Each of the 11 crystals of space group P-3m1 in the table has its elastic constant C33 and elastic constant C11 from a calculation with PET-OMat-S, run in UPET.

| crystal | C33 (GPa) | C11 (GPa) |
|---|---|---|
| Hf4BS2N | 312.0 | 270.6 |
| CrNiAs2 | 178.6 | 144.5 |
| V3MoC2 | 368.0 | 408.1 |
| LiAgB2C2 | 176.8 | 561.1 |
| Ti4BS2N | 310.9 | 276.5 |
| Zr4BS2N | 287.9 | 256.2 |
| Zn2Al3 | 49.8 | 73.8 |
| Al6Co2Ni | 166.3 | 168.7 |
| Fe3Co2Ni | 323.5 | 281.1 |
| BaSrPt2P2 | 104.0 | 144.6 |
| CuAg3Sn4 | 84.7 | 65.4 |

The elastic constant C11 and the elastic constant C33 tend to rise together: a higher elastic constant C11 usually comes with a higher elastic constant C33. LiAgB2C2 and Hf4BS2N go against the tendency. With 561.1 GPa against 270.6 GPa, the elastic constant C11 of LiAgB2C2 is higher, while its elastic constant C33, 176.8 GPa, is lower than that of Hf4BS2N, 312.0 GPa. Al6Co2Ni and CrNiAs2 also break the trend. The elastic constant C11 of Al6Co2Ni is higher (168.7 GPa vs. 144.5 GPa), but its elastic constant C33 is lower (166.3 GPa vs. 178.6 GPa). The elastic constant C33 ranges from 49.8 GPa for Zn2Al3 to 368.0 GPa for V3MoC2. The 3 crystals that contain sulfur have a mean elastic constant C33 of 303.6 GPa, the others one of 181.5 GPa. In the series Ti4BS2N 310.9 GPa, Zr4BS2N 287.9 GPa, Hf4BS2N 312.0 GPa, only one element changes, moving down its group, yet the elastic constant C33 goes up at some steps and down at others.